The table reports band gap and density for 19 crystals that contain zinc. These values were not measured but calculated, with PBEsol in VASP. Unlike the other quantities, the mean atomic mass was not calculated but derived from the formula.

```
crystal              mean atomic mass (u)  band gap (eV)  density (g/cm³)
MgZn3S4 (Pmc2_1)                       44           2.34              3.6
MgZn2TeSe2 (Cmc2_1)                    73           1.05              4.8
Zr2Zn2CuAg3Se8 (C2)                    83           0.78              5.7
ZnHgPbS3 (C2)                          95           0.41              7.1
ZnIn2SnP4 (Pmm2)                       67           0.31              4.7
Zn3HgTe2Se2 (Cm)                      101           0.24              6.3
Zn3CdO4 (P-43m)                        47           0.23              6.0
ZnGe2SnN4 (Cm)                         48           0.18              6.0
V2ZnO4 (I4_1/amd)                      33           0.00              5.4
MgZnAgSn (F-43m)                       79           0.00              6.8
La2Zn6Ge2Sn (Amm2)                     85           0.00              7.2
Zn2Cd3Pt3 (Pmm2)                      132           0.00             13.5
ZnHg3Se2S2 (Pmm2)                     111           0.00              7.3
Nb4Zn3Ga6Si3 (Pmm2)                    67           0.00              7.5
Zn2Cd3O5 (I4/mmm)                      55           0.00              7.7
Zn11Co2 (I-43m)                        64           0.00              8.2
Zn2Hg2Te2SeS (Pmm2)                   112           0.00              6.8
TiZn2 (P6_3/mmc)                       60           0.00              6.9
Zn3Ag3GeSn (Pm)                        89           0.00              8.6
```

The highest density in the table is found for Zn2Cd3Pt3 (13.5 g/cm³), and the lowest density for MgZn3S4 (3.6 g/cm³). An inverse relation between density and band gap is seen: the crystals with a higher density mostly show a smaller band gap. Counter to the trend, ZnHgPbS3 shows a band gap of 0.41 eV, which is larger than the 0.00 eV found for V2ZnO4, even though ZnHgPbS3 has the higher density (7.1 g/cm³ against 5.4 g/cm³). When the table is divided into the 3 crystals that contain cadmium and the others, mean densities of 9.1 g/cm³ and 6.4 g/cm³ are found, respectively. Calculations of this kind do not show whether all of these crystals can be made, and some of them exist only on paper.